Using VASP with optB86b-vdW, I calculated the band gap and effective electron mass of 14 crystals that contain tin, and these are the values. I used structures that had been relaxed beforehand with r2SCAN. The mean atomic mass is not a calculated result but follows from the formula.

<table>
<tr><th>crystal</th><th>structure</th><th>mean atomic mass (u)</th><th>band gap (eV)</th><th>electron mass (mₑ)</th></tr>
<tr><td>GeSn2Te2Se</td><td>P3m1</td><td>107.4</td><td>0.374</td><td>0.40</td></tr>
<tr><td>CsSnI2Br</td><td>P4/mmm</td><td>117.1</td><td>0.374</td><td>0.08</td></tr>
<tr><td>IrSnSe</td><td>P2_1/c</td><td>130.0</td><td>0.466</td><td>2.33</td></tr>
<tr><td>CsSnBr3</td><td>cubic perovskite</td><td>98.3</td><td>0.549</td><td>0.12</td></tr>
<tr><td>Si5SnC6</td><td>P3m1</td><td>27.6</td><td>0.955</td><td>0.44</td></tr>
<tr><td>SiSn3O8</td><td>P2/m</td><td>42.7</td><td>1.524</td><td>0.23</td></tr>
<tr><td>Si7SnC8</td><td>Pm</td><td>25.7</td><td>1.576</td><td>0.35</td></tr>
<tr><td>MgAl2SnO6</td><td>R32</td><td>29.3</td><td>1.727</td><td>0.33</td></tr>
<tr><td>GeSnSeS3</td><td>P1</td><td>61.1</td><td>1.892</td><td>0.34</td></tr>
<tr><td>HfSnO4</td><td>R-3m</td><td>60.2</td><td>2.389</td><td>0.36</td></tr>
<tr><td>Si2GeSnO8</td><td>Pmmm</td><td>31.3</td><td>2.525</td><td>0.31</td></tr>
<tr><td>Si2GeSnO8</td><td>Cmm2</td><td>31.3</td><td>2.599</td><td>0.32</td></tr>
<tr><td>HfSnO4</td><td>I4_1/a</td><td>60.2</td><td>3.178</td><td>0.39</td></tr>
<tr><td>WSnO4</td><td>P2_13</td><td>61.1</td><td>3.591</td><td>4.17</td></tr>
</table>

The effective electron mass ranges from 0.08 mₑ for CsSnI2Br to 4.17 mₑ for WSnO4. There is no clear pattern connecting the band gap with the effective electron mass in these data.